The volume per atom, density and density of states near the Fermi level of 8 crystals that contain lanthanum were calculated with PBEsol. The program was VASP. The results are in the table.

| crystal | structure | volume per atom (Å³) | density (g/cm³) | DOS within 0.2 eV of the Fermi level (states/eV per atom) |
|---|---|---|---|---|
| La2Tl | P6_3/mmc | 31.00 | 8.6 | 1.5 |
| LaZrHf2 | Pmm2 | 24.23 | 10.1 | 1.2 |
| La6ZnInC2 | P4/mmm | 27.12 | 6.4 | 1.0 |
| La2MgNi2 | P4/mbm | 21.67 | 6.4 | 0.8 |
| LaGa3Pt | I4mm | 19.61 | 9.2 | 0.5 |
| KLaSi4 | Pmmm | 24.46 | 3.3 | 0.3 |
| La2TiMnO6 | Fm-3m | 11.32 | 7.0 | 0.3 |
| LaAu2Si2 | I4/mmm | 19.04 | 10.3 | 0.3 |

- La2Tl has the largest volume per atom in the table, 31.00 Å³. The smallest volume per atom belongs to La2TiMnO6, with 11.32 Å³.
- Crystals with a higher density of states near the Fermi level mostly have a larger volume per atom as well.
- The trend fails for La2MgNi2 and KLaSi4. Their density of states near the Fermi level values are 0.8 states/eV per atom and 0.3 states/eV per atom. Their volume per atom values are 21.67 Å³ and 24.46 Å³. The volume per atom of La2MgNi2 is smaller, although its density of states near the Fermi level is higher.